# Table of outward shift of the neighbours, maximum shift of a host atom and defect formation energy for tantalum vacancies

For 16 tantalum vacancies I computed the outward shift of the neighbours, maximum shift of a host atom and defect formation energy using PET-MAD-S 1.6 as implemented in UPET. The values are collected below.

```
crystal,crystal structure,defect,mean outward shift of neighbours (Å),max. shift of a host atom (Å),defect formation energy (eV)
TaN,WC type,"Ta vacancy, cell of 35 atoms",0.1,0.15,-1.24
TaSn2,I4/mcm,"Ta vacancy, cell of 23 atoms",0.0,0.08,1.46
Ta4N5,I4/m,"Ta vacancy, cell of 35 atoms",0.0,0.20,1.95
Ta3Nb3C2N4,Cm,"Ta vacancy (next to 1 C and 5 N), cell of 35 atoms",0.1,0.13,2.14
TiTaAl6,P4/mmm,"Ta vacancy, cell of 31 atoms",0.0,0.12,2.15
TaGe2,P6_222,"Ta vacancy, cell of 26 atoms",-0.1,0.19,2.23
TaAl6W,P4/mmm,"Ta vacancy, cell of 31 atoms",0.0,0.13,2.46
TaNbP2,Cm,"Ta vacancy (site 3 of 3), cell of 35 atoms",0.0,0.07,3.03
Ta2Mo2CN3,P3m1,"Ta vacancy (next to 6 N), cell of 31 atoms",0.1,0.14,3.08
Ta5NbN6,P-6,"Ta vacancy (site 2 of 4), cell of 35 atoms",0.1,0.11,3.50
TaC,zinc blende,"Ta vacancy, cell of 31 atoms",0.2,0.17,3.89
Ta6C2N,P312,"Ta vacancy, cell of 26 atoms",0.0,0.18,4.01
Ta4C3,R3m,"Ta vacancy (site 4 of 4), cell of 27 atoms",0.0,0.08,4.07
TaNbC2,P-3m1,"Ta vacancy, cell of 31 atoms",0.1,0.36,5.45
ZrTaC2,P4/mmm,"Ta vacancy, cell of 31 atoms",0.1,0.16,5.75
TaMoS4,–,"Ta vacancy, sheet, cell of 35 atoms",0.0,0.15,7.09
```

In this set the defect formation energy is lowest for the Ta vacancy in TaN (−1.24 eV) and highest for the Ta vacancy in TaMoS4 (7.09 eV). I see no clear relation between the defect formation energy and the maximum shift of a host atom in this table. For the defect energies I assume neutral defects and atoms exchanged with the pure elements.